The table below lists the effective hole mass, minimum direct gap and effective electron mass of 6 crystals of space group P3m1, all calculated with LAK in VASP. The atomic positions and cells were relaxed with PBE+D3(BJ) first, and the calculations here were run on those structures.

| crystal | hole mass (mₑ) | minimum direct gap (eV) | electron mass (mₑ) |
|---|---|---|---|
| GaIn3TeSe3 | 0.40 | 0.76 | 0.121 |
| SrGeCO | 1.92 | 1.91 | 0.176 |
| Sn3Se2S4 | 0.76 | 1.76 | 0.374 |
| ZrSn3Se4S4 | 0.32 | 1.51 | 0.527 |
| Hf3PtSe5S3 | 0.97 | 1.33 | 0.566 |
| TiSn3SeS7 | 0.25 | 0.68 | 0.890 |

There is a general tendency for the effective hole mass to be larger where the minimum direct gap is larger, with some exceptions. It doesn't hold for Sn3Se2S4 and Hf3PtSe5S3. With 1.76 eV against 1.33 eV, Sn3Se2S4 has the larger minimum direct gap of the two, yet its effective hole mass (0.76 mₑ) is smaller than that of Hf3PtSe5S3 (0.97 mₑ).